The maximum shift of a host atom, gap between filled and empty levels and outward shift of the neighbours of point defects in crystals that contain oxygen

For a first look at point defects in crystals that contain oxygen, the table shows the maximum shift of a host atom, gap between filled and empty levels and outward shift of the neighbours of 16 of them, as calculated with PBE in VASP.

| crystal | crystal structure | defect | max. shift of a host atom (Å) | gap between filled and empty levels (eV) | mean outward shift of neighbours (Å) |
|---|---|---|---|---|---|
| SiO2 | P4_2/mnm | O vacancy, cell of 23 atoms | 0.08 | 3.45 | −0.042 |
| Ga2SiO5 | Pnma | O vacancy (site 2 of 4), cell of 31 atoms | 0.51 | 3.07 | −0.348 |
| Hf2SiSnO8 | I-4m2 | Sn-on-Hf antisite (8-fold site), cell of 24 atoms | 0.07 | 2.43 | 0.018 |
| Ba2ZrTiO6 | Fm-3m | Ti-on-Zr antisite, cell of 40 atoms | 0.17 | 2.37 | −0.073 |
| MgZn5O6 | P31m | O vacancy (site 2 of 3), cell of 35 atoms | 0.21 | 1.80 | −0.186 |
| WO3 | P-1 | W vacancy (site 3 of 4), cell of 31 atoms | 1.84 | 0.44 | −0.356 |
| CuAgO | Cmme | Ag-on-Cu antisite, cell of 24 atoms | 0.23 | 0.23 | 0.226 |
| ZrHfO4 | Pban | Zr vacancy, cell of 23 atoms | 0.20 | 0.10 | 0.108 |
| MgCu2O4 | I4_1/a | Cu-on-Mg antisite, cell of 28 atoms | 0.13 | 0.08 | −0.016 |
| TiO2 | Pnma | O vacancy (2-fold site), cell of 23 atoms | 0.38 | 0.07 | −0.045 |
| Ga2O3 | C2/m | Ga vacancy (4-fold site), cell of 29 atoms | 0.16 | 0.02 | 0.075 |
| MgCdSn2O6 | R3 | Cd vacancy, cell of 39 atoms | 0.18 | 0.00 | 0.088 |
| MnCdO2 | C2/m | Cd-on-Mn antisite, cell of 32 atoms | 0.14 | 0.00 | 0.121 |
| MgAlGaO4 | Imma | Al vacancy, cell of 27 atoms | 0.28 | 0.00 | 0.252 |
| AlInCdO4 | Imma | Cd-on-In antisite, cell of 28 atoms | 0.09 | 0.00 | 0.071 |
| BaTiO3 | P4mm | Ba vacancy, cell of 29 atoms | 0.11 | 0.00 | 0.043 |

Knowing the maximum shift of a host atom of a crystal here does not tell you much about its outward shift of the neighbours. The maximum shift of a host atom runs from 0.07 Å for the Sn-on-Hf antisite in Hf2SiSnO8 up to 1.84 Å for the W vacancy in WO3.